### Minimum direct gaps of crystals that contain barium, calculated values

For this sheet I ran PBE0 calculations in VASP on 15 crystals that contain barium. The table gives the resulting minimum direct gaps. I took the crystal structures from earlier relaxations with PBE. I obtained the mean atomic mass from the formula of each crystal, not from the calculations.

| crystal | mean atomic mass (u) | minimum direct gap (eV) |
|---|---|---|
| BaTe (rock salt) | 132.5 | 3.47 |
| BaPbPI (Pmm2) | 125.6 | 2.13 |
| Ba3SbN (Pm-3m) | 109.6 | 1.28 |
| BaSe (rock salt) | 108.2 | 3.81 |
| BaS (rock salt) | 84.7 | 4.01 |
| BaO (rock salt) | 76.7 | 4.15 |
| Ba2HfPbO6 (Fm-3m) | 75.6 | 4.17 |
| Ba2SnPbO6 (Fm-3m) | 69.7 | 1.05 |
| Ba2LuNbO6 (Fm-3m) | 63.9 | 5.17 |
| Ba2HfTiO6 (Amm2) | 59.7 | 5.40 |
| Ba2TaAlO6 (P4/mmm) | 57.9 | 3.35 |
| BaZrO3 (cubic perovskite) | 55.3 | 5.70 |
| Ba2TiSnO6 (P4mm) | 53.7 | 5.05 |
| Ba2TiSnO6 (Fm-3m) | 53.7 | 5.03 |
| BaTiO3 (R3m) | 46.6 | 5.22 |

- Crystals with a larger minimum direct gap mostly have a lower mean atomic mass.
- I note an exception in BaTe and Ba2SnPbO6: BaTe has the larger minimum direct gap (3.47 eV, against 1.05 eV for Ba2SnPbO6), while its mean atomic mass of 132.5 u is higher than the 69.7 u of Ba2SnPbO6.
- I find a steady fall in the minimum direct gap as one element is replaced by the next heavier one in its group: BaO 4.15 eV, BaS 4.01 eV, BaSe 3.81 eV, BaTe 3.47 eV.